## Computed Young's modulus and lattice parameter a for a set of crystals of space group P-4m2 that contain platinum

For 17 crystals of space group P-4m2 that contain platinum, the table gives the Young's modulus and lattice parameter a as calculated with MACE-MPA-0. The calculations were run in MACE.

```json
[
  {"crystal": "Co3Pd3PtW", "Young's modulus (GPa)": 220.1, "a (Å)": 3.7790},
  {"crystal": "NiPd2PtGe2", "Young's modulus (GPa)": 94.3, "a (Å)": 3.7337},
  {"crystal": "Nb2Co3Pt3", "Young's modulus (GPa)": 297.9, "a (Å)": 3.8385},
  {"crystal": "Pt2IN", "Young's modulus (GPa)": 49.2, "a (Å)": 3.4484},
  {"crystal": "CrFeNi3Pt3", "Young's modulus (GPa)": 241.6, "a (Å)": 3.7481},
  {"crystal": "TiCo3Pt3Mo", "Young's modulus (GPa)": 298.8, "a (Å)": 3.8152},
  {"crystal": "FeCo2Ni4Pt", "Young's modulus (GPa)": 265.2, "a (Å)": 3.6148},
  {"crystal": "Co3Ni3CuPt", "Young's modulus (GPa)": 264.6, "a (Å)": 3.6283},
  {"crystal": "TiFeNi3Pt3", "Young's modulus (GPa)": 256.3, "a (Å)": 3.7808},
  {"crystal": "MnCo3Ni3Pt", "Young's modulus (GPa)": 257.4, "a (Å)": 3.6232},
  {"crystal": "Fe4Ni7Pt5", "Young's modulus (GPa)": 246.2, "a (Å)": 3.7170},
  {"crystal": "Fe2Ni3Pt3", "Young's modulus (GPa)": 235.2, "a (Å)": 3.7377},
  {"crystal": "Fe3Co3PtW", "Young's modulus (GPa)": 209.4, "a (Å)": 3.6249},
  {"crystal": "Mn2Co3Pt3", "Young's modulus (GPa)": 243.3, "a (Å)": 3.7727},
  {"crystal": "Pt2NCl", "Young's modulus (GPa)": 49.6, "a (Å)": 3.1666},
  {"crystal": "GaIn3Pt2", "Young's modulus (GPa)": 61.0, "a (Å)": 4.5117},
  {"crystal": "NiPdPt2Si2", "Young's modulus (GPa)": 137.7, "a (Å)": 3.9867}
]
```

Looking at the lattice parameter a column, GaIn3Pt2 comes out on top with 4.5117 Å and Pt2NCl at the bottom with 3.1666 Å. There is no clear connection here between the lattice parameter a and the Young's modulus.